# The Young's modulus, effective hole mass, effective electron mass and band gap of crystals of four elements

Below are calculated values of the Young's modulus, effective hole mass, effective electron mass and band gap for 11 crystals of four elements. The method is PBE+D3(BJ), and the program is CP2K.

```
crystal             Young's modulus (GPa)  hole mass (mₑ)  electron mass (mₑ)  band gap (eV)
Cd3HgSe2S2 (Pmm2)                      39             0.1               0.043          0.306
Cd6Te4SeS (P3)                         36             0.2               0.059          0.385
In6TeSe3S2 (Cm)                        37             0.2               0.089          0.442
RbKSn2O3 (R-3m)                        47             0.2               0.286          1.008
AlGaInP3 (Imm2)                       107             0.2               0.153          1.474
GaCu2BSe4 (I-4)                        88             0.3               0.102          0.864
Cs5KTe2H2 (I4/mmm)                     24             0.6               0.410          1.917
K2AlInTe4 (I-42m)                      36             0.6               0.306          1.194
AlPTe2S2 (C2)                          19             0.9               0.567          0.392
CsRbMg2Cl6 (P-6m2)                     18             1.8               0.383          5.020
Cs2LiAgCl4 (P4mm)                      18             1.8               0.401          2.581
```

If only the 3 crystals that contain caesium are counted, the mean Young's modulus is 20 GPa. The other crystals give a mean of 51 GPa. The effective hole mass and the Young's modulus tend to move in opposite directions. Where the effective hole mass is larger, the Young's modulus is mostly lower.

AlGaInP3 and Cd3HgSe2S2 go against this tendency. The effective hole mass of AlGaInP3 is larger, 0.2 mₑ against 0.1 mₑ. Yet its Young's modulus is higher, 107 GPa against 39 GPa. The same holds for GaCu2BSe4 and Cd6Te4SeS. The effective hole mass of GaCu2BSe4 is 0.3 mₑ, and that of Cd6Te4SeS is 0.2 mₑ. So GaCu2BSe4 has the larger effective hole mass. But the Young's modulus of GaCu2BSe4 is higher, with 88 GPa against 36 GPa.